Calculations with mBJ in VASP gave the minimum direct gap and effective electron mass listed here for 8 crystals of space group R-3m. Before these calculations, the crystal structures were relaxed with r2SCAN. The mean atomic mass came from the formula, not from the calculations.

```
crystal     minimum direct gap (eV)  electron mass (mₑ)  mean atomic mass (u)
Sr2HgB2O6                      3.29               0.492                 44.86
Mg4Zn3O7                       4.26               0.463                 28.95
Ca2HgB2O6                      3.23               0.474                 36.21
NaN3                           5.72               2.012                 16.25
Ba2HgB2O6                      3.35               0.520                 53.90
TaCuN2                         0.86               0.351                 68.13
Cs2LiLuCl6                     6.80               1.605                 66.04
InAg7O4                        1.05               0.446                 77.83
```

A larger effective electron mass tended to go with a larger minimum direct gap. A counterexample was Sr2HgB2O6 compared with Mg4Zn3O7. Its effective electron mass of 0.492 mₑ exceeded the 0.463 mₑ of Mg4Zn3O7, but its minimum direct gap of 3.29 eV was smaller than the 4.26 eV of Mg4Zn3O7.